This table holds calculated distance to the site's neighbours, maximum gap near the Fermi level and substitution energy for 9 point defects in crystals that contain hafnium. The calculations used PBEsol as implemented in VASP.

| crystal | crystal structure | defect | mean distance to neighbours (Å) | max. gap near the Fermi level (eV) | substitution energy (eV) |
|---|---|---|---|---|---|
| Zr3HfO8 | Pmm2 | Ti-doped, cell of 24 atoms | 1.88 | 3.36 | 1.43 |
| HfO2 | P4_2/nmc | Cu-doped, cell of 24 atoms | 2.22 | 3.71 | 12.03 |
| HfSn3O8 | P2/m | Bi-doped, cell of 24 atoms | 2.20 | 1.12 | 2.66 |
| Hf2Si3C5 | P3m1 | B-doped, cell of 30 atoms | 2.04 | 0.83 | 1.48 |
| Hf4CoIr3Sb4 | P-43m | Sn-doped, cell of 24 atoms | 2.94 | 1.13 | 0.67 |
| HfTiNi2O6 | R3 | Cr-doped, cell of 40 atoms | 2.00 | 0.87 | -2.20 |
| Hf3Ge3N8 | R3 | O-doped, cell of 28 atoms | 2.04 | 0.76 | -1.40 |
| HfSiO4 | I4_1/amd | Sn-doped, cell of 36 atoms | 2.19 | 3.28 | 6.69 |
| Ba2HfTiO6 | Amm2 | Ni-doped, cell of 40 atoms | 1.87 | 1.45 | 8.59 |

A larger maximum gap near the Fermi level mostly goes with a higher substitution energy in this table. Compare Ti-doped Zr3HfO8 and Bi-doped HfSn3O8: maximum gap near the Fermi level 3.36 eV against 1.12 eV, substitution energy 1.43 eV against 2.66 eV. Despite the larger maximum gap near the Fermi level, Ti-doped Zr3HfO8 has the lower substitution energy. The mean substitution energy is 4.87 eV among the 6 crystals that contain oxygen and 0.25 eV among the others.